Table: maximum zone-centre phonon frequency without LO shift and Poisson's ratio for crystals that contain platinum

Each row of the table is one of 12 crystals that contain platinum. The maximum zone-centre phonon frequency without LO shift and Poisson's ratio are given for each. The calculations used PET-OMat-S and were run in UPET 0.3.1.

\begin{tabular}{lrrr}
\hline
crystal & structure & max. phonon at Γ, no LO shift (cm⁻¹) & Poisson's ratio \\
\hline
Fe3Pt & Cu3Au type & 264.09 & 0.37 \\
Pt2WMo5 & P-4m2 & 252.24 & 0.36 \\
InPt5Pb & P4/mmm & 171.37 & 0.36 \\
Mn4Fe5Pt & P4/mmm & 264.51 & 0.34 \\
Ta2PtO6 & P4\_2/mnm & 837.53 & 0.34 \\
Ni2PtSi4 & R-3m & 365.43 & 0.34 \\
PdPtSi2 & Pmn2\_1 & 395.33 & 0.32 \\
Ni6PdPt & P4/mmm & 260.48 & 0.31 \\
NiPt2IrSi4 & Pm & 446.16 & 0.31 \\
Al2NiPt & P2\_1 & 374.79 & 0.30 \\
Fe6CoPt & R-3m & 259.62 & 0.29 \\
Fe2Ni4PdPt & Amm2 & 255.98 & 0.29 \\
\hline
\end{tabular}

Which crystal has the highest maximum zone-centre phonon frequency without LO shift? It is Ta2PtO6, at 837.53 cm⁻¹. The lowest belongs to InPt5Pb, at 171.37 cm⁻¹. In this table, knowing the Poisson's ratio of a crystal tells you little about its maximum zone-centre phonon frequency without LO shift. The two are not clearly linked.